We used VASP with SCAN to calculate the band gap, density and mean nearest-neighbour distance of 8 crystals that contain germanium. The table shows what came out.

| crystal | band gap (eV) | density (g/cm³) | mean nearest-neighbour distance (Å) |
|---|---|---|---|
| HfTiGe2O8 (P-1) | 2.2 | 6.7 | 1.9134 |
| GeSnO4 (Pmmm) | 1.4 | 6.6 | 1.9477 |
| Si7Ge (P-4m2) | 0.8 | 2.8 | 2.3562 |
| SiGe (Pmc2_1) | 0.7 | 3.9 | 2.3780 |
| Ge7Sn (P3m1) | 0.0 | 5.3 | 2.4813 |
| SiGe (I-4m2) | 0.0 | 5.0 | 2.5561 |
| Pt3Ge (Cu3Au type) | 0.0 | 18.5 | 2.7526 |
| InGe (CsCl type) | 0.0 | 7.1 | 3.0538 |

Crystals with a larger mean nearest-neighbour distance mostly have a smaller band gap.